### A table of density, mean nearest-neighbour distance and maximum zone-centre phonon frequency without LO shift for crystals that contain selenium

This table gives calculated density, mean nearest-neighbour distance and maximum zone-centre phonon frequency without LO shift for 17 crystals that contain selenium. The calculations used SevenNet-0 and were run in SevenNet. The mean atomic mass is set by the formula alone, not by the calculations.

| crystal | structure | density (g/cm³) | mean nearest-neighbour distance (Å) | mean atomic mass (u) | max. phonon at Γ, no LO shift (cm⁻¹) |
|---|---|---|---|---|---|
| Ba2CuSe3 | P-6 | 3.997 | 2.6008 | 95.85 | 247 |
| SnPbSeO2 | I4mm | 8.066 | 2.4177 | 87.38 | 481 |
| Zn4TeSe3 | Cm | 5.175 | 2.5141 | 78.25 | 186 |
| HgSe | wurtzite | 7.514 | 2.7158 | 139.78 | 157 |
| Sc4Se3O3 | P2/m | 3.983 | 2.2566 | 46.47 | 484 |
| Zn3Te2Se | P3m1 | 5.324 | 2.5893 | 88.39 | 197 |
| TaPbSe2 | P-6m2 | 9.088 | 2.7293 | 136.52 | 238 |
| Sc2Se3 | Pnma | 5.064 | 2.7378 | 65.37 | 244 |
| Ge6SeS5 | P2/m | 4.439 | 2.5959 | 56.25 | 212 |
| GaIn2Cu3Se6 | P-4m2 | 5.452 | 2.4764 | 80.32 | 228 |
| Zn2PbSeS2 | P3m1 | 5.280 | 2.4992 | 80.18 | 273 |
| Na3CaLuSe4 | P-43m | 3.587 | 2.8024 | 66.66 | 246 |
| ZrHf3Se8 | P-42m | 7.375 | 2.7069 | 104.87 | 198 |
| Li2NbSe2 | P-4m2 | 4.074 | 2.6009 | 52.95 | 413 |
| Ta3NbSe10 | Pmm2 | 6.322 | 2.4940 | 101.82 | 257 |
| LiCuAgSe2 | C2/m | 5.029 | 2.5713 | 67.26 | 422 |
| KGaSeO | Pmm2 | 3.634 | 2.2357 | 50.95 | 395 |

Ordering the crystals by rising density puts them roughly in order of rising mean atomic mass too. Zn4TeSe3 and Ba2CuSe3 go against this. Zn4TeSe3 has the higher density (5.175 g/cm³ against 3.997 g/cm³), yet its mean atomic mass is lower (78.25 u against 95.85 u). Why is Ba2CuSe3 less dense than Zn4TeSe3 when its atoms are heavier? Each atom in Ba2CuSe3 occupies 39.83 Å³, against 25.11 Å³ in Zn4TeSe3, and that outweighs the extra mass. In the table, 3 crystals contain lead. Their mean density is 7.478 g/cm³, compared with 5.069 g/cm³ for the rest.